Listed below are 11 crystals that contain lead together with their degree of spin polarisation near the Fermi level and maximum atomic spin moment. The values come from PBE calculations performed in GPAW 26.7.0.

```
crystal	structure	degree of spin polarisation (%)	max. spin moment of an atom (μB)
RuSnPb2O6	I4/m	95.00	1.35
Ti3Pb3S2O2	C2	0.56	0.51
TiVPb2O6	P4/mmm	88.58	0.92
Cr3Fe3Pb2	P-6m2	18.71	2.32
CrPbO3	cubic perovskite	100.00	1.94
Co4GePb	P-6m2	57.03	1.22
Mn2NiAuPb2	R3m	3.10	3.85
BaRu2PbO6	P4/mmm	0.15	1.07
CaMn2Pb2	I4/mmm	37.21	3.57
LaRu3Pb2	P6/mmm	23.11	0.40
CaTiBePb2	P4/nmm	15.33	0.86
```

The maximum atomic spin moment and the degree of spin polarisation near the Fermi level appear to be unrelated for the crystals considered here. Among the crystals listed, Mn2NiAuPb2 has the largest maximum atomic spin moment, at 3.85 μB, while LaRu3Pb2 has the smallest, at 0.40 μB. The 3 crystals that contain titanium have a mean maximum atomic spin moment of 0.76 μB, compared with 1.97 μB for the others.